Calculated surface energy and mean nearest-neighbour distance for films that contain iron

Listed below are the surface energy and mean nearest-neighbour distance of 12 films that contain iron. The values were calculated with the chgnet package at the CHGNet 0.3.0 level.

| crystal | crystal structure | film | surface energy (J/m²) | mean nearest-neighbour distance (Å) |
|---|---|---|---|---|
| FeCu(11-20) | R-3m | 4.9 Å | 1.5 | 2.465 |
| Fe3Sn(110) | Fm-3m | 6.3 Å | 0.8 | 2.558 |
| Fe2C(001) | Pnnm | 4.2 Å | 1.9 | 1.900 |
| CeFeSi(100) | P4/nmm | 6.0 Å | 0.9 | 2.479 |
| BaFe2As2(101) | I4/mmm | 3.8 Å | 0.6 | 2.590 |
| MnFeCoNi(110) | P4mm | 4.1 Å | 1.2 | 2.363 |
| Fe2Si(10-10) | P-3m1 | 13.6 Å | 1.3 | 2.340 |
| Fe3Mo(0001) | P6_3/mmc | 8.1 Å | 1.5 | 2.493 |
| Fe3Ni(111) | Cu3Au type | 8.3 Å | 1.1 | 2.513 |
| FeCo3(11-20) | P-6m2 | 7.4 Å | 1.7 | 2.410 |
| FeB(010) | Pnma | 4.4 Å | 1.8 | 1.912 |
| FeNi(100) | C2/m | 16.4 Å | 1.1 | 2.488 |

Among the crystals listed, BaFe2As2(101) exhibits the largest mean nearest-neighbour distance, at 2.590 Å, while Fe2C(001) exhibits the smallest, at 1.900 Å. In most cases, the surface energy is lower where the mean nearest-neighbour distance is larger. One counterexample is found in Fe3Mo(0001), whose mean nearest-neighbour distance is larger than that of MnFeCoNi(110) (2.493 Å against 2.363 Å) while its surface energy is higher (1.5 J/m² against 1.2 J/m²). Similar mean nearest-neighbour distances are obtained for CeFeSi(100) and Fe3Mo(0001) (2.479 Å against 2.493 Å), whereas their surface energies are clearly distinct (0.9 J/m² against 1.5 J/m²).